**Crystals that contain sulfur: computed volume per atom and density**

The volume per atom and density given below were computed for 18 crystals that contain sulfur at the SevenNet-0 level, with SevenNet 0.13.0 used for all runs.

```json
[
  {"crystal": "Zn3CdS4", "structure": "Pm", "volume per atom (Å³)": 21.635, "density (g/cm³)": 4.2},
  {"crystal": "Sn4Te2SeS", "structure": "C2/m", "volume per atom (Å³)": 29.403, "density (g/cm³)": 5.9},
  {"crystal": "Hg2SeS", "structure": "P-4m2", "volume per atom (Å³)": 28.928, "density (g/cm³)": 7.4},
  {"crystal": "Sn3SeS2", "structure": "I4/mmm", "volume per atom (Å³)": 25.973, "density (g/cm³)": 5.3},
  {"crystal": "ZrHfS4", "structure": "Cmmm", "volume per atom (Å³)": 23.268, "density (g/cm³)": 4.7},
  {"crystal": "NaLi4Ag3S4", "structure": "P-43m", "volume per atom (Å³)": 18.796, "density (g/cm³)": 3.7},
  {"crystal": "HfS", "structure": "NiAs type", "volume per atom (Å³)": 17.047, "density (g/cm³)": 10.3},
  {"crystal": "SnPb3S4", "structure": "P4/mmm", "volume per atom (Å³)": 26.556, "density (g/cm³)": 6.8},
  {"crystal": "TiPbSO2", "structure": "P4/mmm", "volume per atom (Å³)": 15.260, "density (g/cm³)": 6.9},
  {"crystal": "AlInS3", "structure": "R3c", "volume per atom (Å³)": 19.833, "density (g/cm³)": 4.0},
  {"crystal": "HgSO4", "structure": "Pmn2_1", "volume per atom (Å³)": 13.702, "density (g/cm³)": 6.0},
  {"crystal": "Ca2Ti2SO5", "structure": "Amm2", "volume per atom (Å³)": 14.433, "density (g/cm³)": 3.3},
  {"crystal": "ScCuS2", "structure": "R-3m", "volume per atom (Å³)": 21.901, "density (g/cm³)": 3.3},
  {"crystal": "Cd2SeS", "structure": "Cc", "volume per atom (Å³)": 28.059, "density (g/cm³)": 5.0},
  {"crystal": "SiS2", "structure": "rutile", "volume per atom (Å³)": 18.105, "density (g/cm³)": 2.8},
  {"crystal": "GaCuSeS", "structure": "I2_12_12_1", "volume per atom (Å³)": 20.743, "density (g/cm³)": 4.9},
  {"crystal": "Th2SeSO2", "structure": "P4mm", "volume per atom (Å³)": 18.731, "density (g/cm³)": 9.0},
  {"crystal": "Zn2CdSeS2", "structure": "P3m1", "volume per atom (Å³)": 23.164, "density (g/cm³)": 4.6}
]
```

The smallest volume per atom is obtained for HgSO4 (13.702 Å³) and the largest volume per atom for Sn4Te2SeS (29.403 Å³). The values of density show no clear dependence on volume per atom here. Dividing the mean atomic mass in u by the volume per atom in Å³ and multiplying by 1.6605 gives the density in g/cm³. When only the 4 crystals that contain oxygen are considered, the mean volume per atom is 15.532 Å³. The rest average 23.101 Å³. The density of NaLi4Ag3S4 (3.7 g/cm³) and that of Th2SeSO2 (9.0 g/cm³) differ clearly, even though their volume per atom is almost the same (18.796 Å³ and 18.731 Å³). Not all of these crystals are necessarily accessible in practice. Such calculations cannot show this, and some of the structures are hypothetical.